Bismuth-doped crystals: change in volume per atom and distance to the site's neighbours

Using VASP with BEEF-vdW, we obtained the change in volume per atom and distance to the site's neighbours of 10 bismuth-doped crystals, listed in the table below.

| crystal | crystal structure | defect | change in volume (%) | mean distance to neighbours (Å) |
|---|---|---|---|---|
| MgSe | zinc blende | Bi-doped, cell of 54 atoms | 1.5 | 2.839 |
| Mg8SiGe3 | Pm-3m | Bi-doped, cell of 24 atoms | 3.3 | 2.985 |
| Al | fcc | Bi-doped, cell of 36 atoms | 3.6 | 3.016 |
| BeSe | zinc blende | Bi-doped, cell of 54 atoms | 1.5 | 2.456 |
| CdSe | rock salt | Bi-doped, cell of 32 atoms | 3.6 | 3.102 |
| Cu3SbS4 | I-42m | Bi-doped, cell of 32 atoms | 1.1 | 2.640 |
| TiO2 | I4_1/amd | Bi-doped, cell of 30 atoms | 5.2 | 2.196 |
| Cu2ZnSnS4 | I-4 | Bi-doped, cell of 40 atoms | 4.9 | 2.727 |
| ZnS | zinc blende | Bi-doped, cell of 32 atoms | 3.5 | 2.647 |
| ScTe | NiAs type | Bi-doped, cell of 36 atoms | 1.7 | 3.218 |

Of all entries, Bi-doped ScTe has the largest distance to the site's neighbours, 3.218 Å, and Bi-doped TiO2 the smallest, 2.196 Å. In these data, the distance to the site's neighbours does not follow the change in volume per atom in any clear way.